### Results for crystals of space group P3m1, volume per atom, formation energy, effective electron mass and density

With r2SCAN+rVV10 in VASP, the volume per atom, formation energy, effective electron mass and density were calculated for 11 crystals of space group P3m1. The results are listed in the table.

\begin{tabular}{lrrrr}
\hline
crystal & volume per atom (Å³) & formation energy (eV/atom) & electron mass (mₑ) & density (g/cm³) \\
\hline
Ge2BiSbS5 & 22.70 & -0.31 & 0.26 & 5.17 \\
GeBiSb3S7 & 23.86 & -0.32 & 0.24 & 5.05 \\
Al2SbAs & 25.93 & -0.36 & 0.14 & 4.01 \\
GeBi3SbS7 & 24.64 & -0.39 & 0.25 & 5.87 \\
ZnPbTeSe & 33.19 & -0.45 & 0.32 & 5.99 \\
PtSn3SeS7 & 22.46 & -0.53 & 0.49 & 5.26 \\
YGa2BN4 & 10.76 & -0.58 & 0.52 & 5.70 \\
HfSnS4 & 22.81 & -1.23 & 0.56 & 5.16 \\
HfTiS4 & 21.13 & -1.71 & 1.01 & 4.64 \\
W2MoO6 & 11.30 & -2.09 & 0.63 & 9.14 \\
MgZrGe2O5 & 15.01 & -2.11 & 0.67 & 4.19 \\
\hline
\end{tabular}

At the top of the range in formation energy stands Ge2BiSbS5, with -0.31 eV/atom. At the bottom stands MgZrGe2O5, with -2.11 eV/atom. Crystals with a larger effective electron mass mostly have a lower formation energy. This is a tendency, not a strict rule. One exception is Ge2BiSbS5 compared with Al2SbAs: Ge2BiSbS5 has the larger effective electron mass of the two (0.26 mₑ against 0.14 mₑ), yet its formation energy is higher (-0.31 eV/atom against -0.36 eV/atom). Of these crystals, 4 contain antimony. Their mean formation energy is -0.34 eV/atom. For the others, it is -1.24 eV/atom.